Crystals that contain magnesium: density and volume per atom

Here we turn to 7 crystals that contain magnesium. Their density and volume per atom, as calculated with PBE in VASP 6.6.1, are listed in the table that follows.

```
crystal  structure  density (g/cm³)  volume per atom (Å³)
Mg3S2       P6/mmm             1.18                 38.56
Mg5Se         Cmmm             1.95                 28.50
Mg4S         P-43m             1.73                 24.83
Y2MgC2      P4/mmm             3.10                 24.23
MgS       P4_2/mbc             1.96                 23.92
Mg5ZrN2      F-43m             2.23                 22.38
MgIr3As      Pm-3m            11.75                 19.11
```

Of the crystals in the table, Mg3S2 has the largest volume per atom, 38.56 Å³, and MgIr3As the smallest, 19.11 Å³. The table suggests that the volume per atom generally runs against the density: crystals whose density is higher mostly have a volume per atom that is smaller. Looking closely, Mg5Se and Mg4S do not fit the pattern. The density is 1.95 g/cm³ for Mg5Se and 1.73 g/cm³ for Mg4S, while the volume per atom is 28.50 Å³ for Mg5Se and 24.83 Å³ for Mg4S, so the volume per atom of Mg5Se is larger. Although Mg5Se has the larger volume per atom, it is the denser of the two, because its atoms are heavier on average: 33.42 u against 25.86 u for Mg4S. Since density is the mean atomic mass divided by the volume per atom, this difference in mass accounts for the result.

With PBE, calculated volumes are usually a little larger than measured ones, and the densities are correspondingly a little too low.